Below are 8 crystals that contain aluminium. Their minimum direct gaps were computed at the MS2 level with GPAW. The geometries used here come from an earlier relaxation with PBEsol. The mean atomic masses require no calculation. They are taken from the formulas.

| crystal | structure | mean atomic mass (u) | minimum direct gap (eV) |
|---|---|---|---|
| ScAlGaN3 | P3m1 | 30.61 | 2.42 |
| AlGaIn2S6 | R3 | 51.87 | 1.62 |
| AlGaO3 | R3c | 28.94 | 4.33 |
| Al4BiSbP2 | Pmm2 | 62.58 | 0.61 |
| AlInAs2 | R3m | 72.91 | 1.01 |
| Al3AsP2 | P3m1 | 36.30 | 2.86 |
| BaAl2Si2O8 | P-3 | 28.88 | 5.51 |
| Ca2AlSbO6 | Fm-3m | 32.49 | 3.24 |

The mean atomic mass and the minimum direct gap are roughly opposed here. A higher mean atomic mass generally comes with a smaller minimum direct gap. An exception to the trend: AlInAs2 has a higher mean atomic mass than Al4BiSbP2 (72.91 u against 62.58 u), but a larger minimum direct gap (1.01 eV against 0.61 eV). Some crystals here contain oxygen, namely 3 of them. Their minimum direct gap averages 4.36 eV. The rest average 1.70 eV. Of all the crystals, BaAl2Si2O8 has the largest minimum direct gap, with 5.51 eV. At the other end stands Al4BiSbP2, with 0.61 eV.